### Maximum atomic spin moment and maximum gap near the Fermi level of point defects in crystals that contain zirconium: calculated values

Below, 8 point defects in crystals that contain zirconium are listed together with their maximum atomic spin moment and maximum gap near the Fermi level, which were obtained from PBE0@PBE calculations in GPAW. The structures used here had been relaxed beforehand with PBE.

```
crystal,crystal structure,defect,max. spin moment of an atom (μB),max. gap near the Fermi level (eV)
Zr3Hf3N4O6,Cm,12.5% C,0.2,2.51
ZrCdB2O6,R-3,"Ge-doped, cell of 40 atoms",0.2,2.57
ZrO2,Ccce,"N-doped, −3.6% biaxial strain in the (110) plane, cell of 24 atoms",0.2,2.97
Zr3HfO8,Amm2,6.25% N,0.2,3.20
Mg2Zr3O8,P6_3mc,"La-doped, cell of 26 atoms",0.3,3.47
ZrHfSi2O8,I-4m2,12.5% N,0.3,3.01
ZrHfO4,P-4m2,"Zr vacancy, cell of 23 atoms",0.4,3.44
ZrHfGe2O8,I-4,"Ge vacancy (site 1 of 2), cell of 23 atoms",0.4,3.40
```

The largest maximum gap near the Fermi level in the table is found for La-doped Mg2Zr3O8 (3.47 eV), the smallest for Zr3Hf3N4O6 with 12.5% C (2.51 eV). Where the maximum gap near the Fermi level is larger, the maximum atomic spin moment is mostly larger too. An exception is found in La-doped Mg2Zr3O8 and the Ge vacancy in ZrHfGe2O8: the maximum gap near the Fermi level of La-doped Mg2Zr3O8 is larger (3.47 eV against 3.40 eV), yet its maximum atomic spin moment is smaller (0.3 μB against 0.4 μB). Although La-doped Mg2Zr3O8 and the Zr vacancy in ZrHfO4 have almost equal maximum gaps near the Fermi level (3.47 eV and 3.44 eV), their maximum atomic spin moments are clearly different, at 0.3 μB and 0.4 μB.